For 10 crystals of two elements, the elastic constant C13 and static permittivity were calculated with PBE+D3(BJ) using VASP 6.6.1, and the results are collected in the table below.

| crystal | C13 (GPa) | static relative permittivity |
|---|---|---|
| CdCl2 (CdI2 type) | 11.0 | 7 |
| ZnCl2 (P4_2/nmc) | 11.2 | 6 |
| MoS2 (R3m) | 15.5 | 13 |
| CdCl2 (R-3m) | 11.4 | 7 |
| ScI3 (P-31m) | 3.5 | 10 |
| SiS2 (I-42d) | 31.9 | 8 |
| HfO2 (CdI2 type) | 8.2 | 18 |
| MgI2 (CdI2 type) | 6.4 | 7 |
| ZnSe (wurtzite) | 36.5 | 10 |
| BiF5 (I4/m) | 3.9 | 7 |

Sorting by static permittivity does not bring the elastic constant C13 into any recognisable order. HfO2 tops the table for static permittivity with 18, while ZnCl2 comes last with 6. The 3 crystals that contain chlorine have a mean static permittivity of 7, compared with 10 for the rest.